For 10 crystals of three elements, the maximum zone-centre phonon frequency without LO shift, mean nearest-neighbour distance, minimum optical phonon frequency and effective hole mass were calculated in VASP 6.6.1 with PBEsol. The results are tabulated here.

| crystal | max. phonon at Γ, no LO shift (cm⁻¹) | mean nearest-neighbour distance (Å) | min. optical phonon at Γ (cm⁻¹) | hole mass (mₑ) |
|---|---|---|---|---|
| SiGeO4 (P2_1/c) | 777.3 | 1.7884 | 168.27 | 1.249 |
| ZrGeO4 (P-42_1m) | 790.2 | 1.9357 | 74.78 | 1.944 |
| CaSi6N8 (Imm2) | 1077.5 | 1.7632 | -25.52 | 1.512 |
| Mg6ZnS7 (R-3m) | 397.4 | 2.5731 | 61.50 | 0.861 |
| LiAsSe2 (R3m) | 271.1 | 2.7040 | 89.53 | 0.442 |
| Na3SbO4 (I-43m) | 680.8 | 2.1156 | -57.21 | 2.220 |
| LiTlI2 (P4/mmm) | 147.9 | 3.4064 | -122.72 | 0.486 |
| Mg4ZnO5 (C2/m) | 578.0 | 2.1022 | 146.64 | 1.211 |
| LiAlSe2 (R3m) | 463.1 | 2.3595 | 51.54 | 0.634 |
| NaSrP (P-62m) | 248.1 | 2.9883 | 90.37 | 0.296 |

Where the mean nearest-neighbour distance is larger, the maximum zone-centre phonon frequency without LO shift is usually lower. ZrGeO4 runs against this: its mean nearest-neighbour distance is larger than that of SiGeO4 (1.9357 Å against 1.7884 Å), yet its maximum zone-centre phonon frequency without LO shift is higher (790.2 cm⁻¹ against 777.3 cm⁻¹). CaSi6N8 has the highest maximum zone-centre phonon frequency without LO shift in the table (1077.5 cm⁻¹), and LiTlI2 has the lowest maximum zone-centre phonon frequency without LO shift (147.9 cm⁻¹). The mean maximum zone-centre phonon frequency without LO shift is 294.0 cm⁻¹ among the 3 crystals that contain lithium and 649.9 cm⁻¹ among the others.

In the phonon table, a negative frequency stands for an imaginary one. Its presence means the structure is not stable in this form.